We calculated the minimum direct gaps of 9 crystals of four elements with TASK, using GPAW 26.7.0, and collected the results in the table below. Relaxation of the structures was done separately, with PBE. No calculation was needed for the mean atomic mass. It is fixed by each formula.

```
crystal,structure,minimum direct gap (eV),mean atomic mass (u)
Ba2HfTiO6,Fm-3m,3.22,60
Sr2ZrTiO6,I4/m,3.53,41
MgCd2Te2S,Imm2,2.21,89
SrCaMg2H8,P-3m1,4.62,15
Cs2LiYCl6,Fm-3m,6.54,57
Sr2ZrTiO6,Amm2,3.38,41
ZnCdTeSe,I-4m2,1.53,96
HfTiPb2O6,Amm2,3.18,74
LuBi2ClO4,P4/mmm,2.85,87
```

- The largest minimum direct gap belongs to Cs2LiYCl6 (6.54 eV), the smallest minimum direct gap to ZnCdTeSe (1.53 eV).
- As a rule, a larger minimum direct gap comes with a lower mean atomic mass here, with some exceptions.
- Cs2LiYCl6 and Sr2ZrTiO6 (I4/m) go against this. Cs2LiYCl6 has the larger minimum direct gap (6.54 eV against 3.53 eV), yet its mean atomic mass is higher (57 u against 41 u).